# Calculated density of states near the Fermi level and lattice parameter a of crystals of space group Pm-3n

We calculated the density of states near the Fermi level and lattice parameter a for 8 crystals of space group Pm-3n using optB86b-vdW in VASP, and the results are gathered in the table. The mean atomic mass column is derived from the formula and is not a computed property.

```json
[
  {"crystal": "V3Si", "DOS within 0.2 eV of the Fermi level (states/eV per atom)": 1.52, "a (Å)": 4.6746, "mean atomic mass (u)": 45.2},
  {"crystal": "V3Ge", "DOS within 0.2 eV of the Fermi level (states/eV per atom)": 1.48, "a (Å)": 4.7286, "mean atomic mass (u)": 56.4},
  {"crystal": "V", "DOS within 0.2 eV of the Fermi level (states/eV per atom)": 1.37, "a (Å)": 4.7484, "mean atomic mass (u)": 50.9},
  {"crystal": "V3Sn", "DOS within 0.2 eV of the Fermi level (states/eV per atom)": 1.46, "a (Å)": 4.9252, "mean atomic mass (u)": 67.9},
  {"crystal": "OsMo3", "DOS within 0.2 eV of the Fermi level (states/eV per atom)": 1.05, "a (Å)": 4.9704, "mean atomic mass (u)": 119.5},
  {"crystal": "LiTa3", "DOS within 0.2 eV of the Fermi level (states/eV per atom)": 1.20, "a (Å)": 5.1406, "mean atomic mass (u)": 137.4},
  {"crystal": "Ta3Au", "DOS within 0.2 eV of the Fermi level (states/eV per atom)": 1.47, "a (Å)": 5.2078, "mean atomic mass (u)": 185.0},
  {"crystal": "Ta", "DOS within 0.2 eV of the Fermi level (states/eV per atom)": 1.00, "a (Å)": 5.2794, "mean atomic mass (u)": 180.9}
]
```

At 5.2794 Å, Ta tops the table in lattice parameter a, while V3Si sits at the bottom with 4.6746 Å. The mean atomic mass mostly follows the lattice parameter a. Crystals whose lattice parameter a is larger generally show a higher mean atomic mass. The trend does not hold for V compared with V3Ge. Although V has the larger lattice parameter a, 4.7484 Å against 4.7286 Å, its mean atomic mass of 50.9 u is lower than the 56.4 u of V3Ge. Along the series V3Si 4.6746 Å, V3Ge 4.7286 Å, V3Sn 4.9252 Å, only one element changes, moving down a group of the periodic table, and the lattice parameter a rises at every step. A mean lattice parameter a of 5.2093 Å is found for the 3 crystals that contain tantalum, against 4.8094 Å for the remaining ones.